# Calculated work function and density of states near the Fermi level of films with (001) faces

The table below lists the work function and density of states near the Fermi level of 11 films with (001) faces, calculated with PBE in VASP. All structures were first relaxed using PBEsol, and the present calculations were performed on these relaxed structures.

| crystal | crystal structure | film | work function (eV) | DOS within 0.2 eV of the Fermi level (states/eV per atom) |
|---|---|---|---|---|
| Rh(001) | fcc | 20.9 Å | 5.077 | 1.4 |
| Ni4Mo(001) | I4/m | 7.0 Å | 4.719 | 1.0 |
| WMo2(001) | Fmmm | 20.0 Å | 4.543 | 0.7 |
| WGe2(001) | I4/mmm | 12.3 Å | 4.470 | 0.7 |
| TiSi2(001) | Cmcm | 5.3 Å | 4.444 | 0.5 |
| WMo2Si2Ge4(001) | C2/m | 12.5 Å | 4.417 | 0.5 |
| AlMoB(001) | Cmcm | 10.8 Å | 4.311 | 0.4 |
| HfSi2(001) | Cmcm | 7.3 Å | 4.279 | 0.4 |
| InTe(001) | rock salt | 12.3 Å | 4.256 | 0.4 |
| TiB(001) | Pnma | 11.3 Å | 3.702 | 0.7 |
| ScGe(001) | Cmcm | 16.8 Å | 3.663 | 0.5 |

On the whole, a larger work function is accompanied by a higher density of states near the Fermi level. An exception is TiSi2(001). Its work function (4.444 eV) is larger than that of TiB(001) (3.702 eV), yet its density of states near the Fermi level, 0.5 states/eV per atom, is lower than the 0.7 states/eV per atom of TiB(001).

AlMoB(001) and ScGe(001) likewise do not follow the tendency. AlMoB(001) shows the larger work function, 4.311 eV compared with 3.663 eV for ScGe(001), but its density of states near the Fermi level, 0.4 states/eV per atom, is lower than the 0.5 states/eV per atom of ScGe(001). The work function ranges from 3.663 eV for ScGe(001) to 5.077 eV for Rh(001).